# Crystals of three elements: band gaps

This table gives calculated values of the band gaps for 9 crystals of three elements, obtained with LDA in Quantum ESPRESSO. The structures were not relaxed with the method used here but were obtained earlier with r2SCAN+D3(BJ). Unlike the calculated properties, the mean atomic mass requires nothing beyond the formula.

```
crystal,structure,mean atomic mass (u),band gap (eV)
HgPbS2,P3m1,118,0.000
Sc2GeTe4,R-3m,96,0.000
In2SeS,P-6m2,85,0.332
ZnSn7O8,Pmm2,64,0.642
GeSeS,P3m1,61,0.000
TiSeS,P3m1,53,0.000
Al2SeS,P3m1,41,1.134
Al2SeS,Cm,41,1.319
SiGeS4,I4_1/a,38,0.892
```

In most of the table, where the mean atomic mass is higher, the band gap is smaller. In2SeS and TiSeS run against this tendency. Although the mean atomic mass of In2SeS is higher, 85 u as against 53 u, its band gap (0.332 eV) is larger than that of TiSeS (0.000 eV).